**Computed electron affinity, band gap and ionisation energy of films that contain indium**

The table below lists 11 films that contain indium together with their electron affinity, band gap and ionisation energy, all of which were calculated with PBE in GPAW 26.7.0 with local orbitals.

| crystal | crystal structure | film | electron affinity (eV) | band gap (eV) | ionisation energy (eV) |
|---|---|---|---|---|---|
| InCuO2(11-20) | R-3m | 5.0 Å | 4.3 | 0.29 | 4.552 |
| InSb3Te4Se2(010) | Cm | 4.2 Å | 3.4 | 1.37 | 4.796 |
| InCuSe2(110) | I-42d | 6.2 Å | 4.1 | 0.89 | 4.962 |
| In2Se3(100) | Imm2 | 8.3 Å | 4.1 | 1.56 | 5.645 |
| GaInSb2(11-20) | P3m1 | 9.1 Å | 3.6 | 0.99 | 4.618 |
| AlInSbN(11-20) | R3m | 3.9 Å | 3.4 | 1.58 | 4.994 |
| InP(11-20) | wurtzite | 14.7 Å | 4.1 | 1.08 | 5.158 |
| AlIn2AsP2(100) | Imm2 | 6.2 Å | 4.5 | 0.72 | 5.260 |
| AlGaIn2As4(010) | Cm | 6.3 Å | 4.5 | 0.49 | 4.963 |
| InAuAsCl(100) | Pmn2_1 | 6.1 Å | 5.4 | 0.68 | 6.116 |
| AlInSbP(11-20) | R3m | 8.5 Å | 3.8 | 0.94 | 4.771 |

A general trend links the two properties, in that a larger electron affinity usually comes with a smaller band gap. A counterexample is provided by In2Se3(100), whose electron affinity of 4.1 eV is larger than the 3.6 eV of GaInSb2(11-20), while its band gap (1.56 eV) is nevertheless larger than the 0.99 eV of GaInSb2(11-20).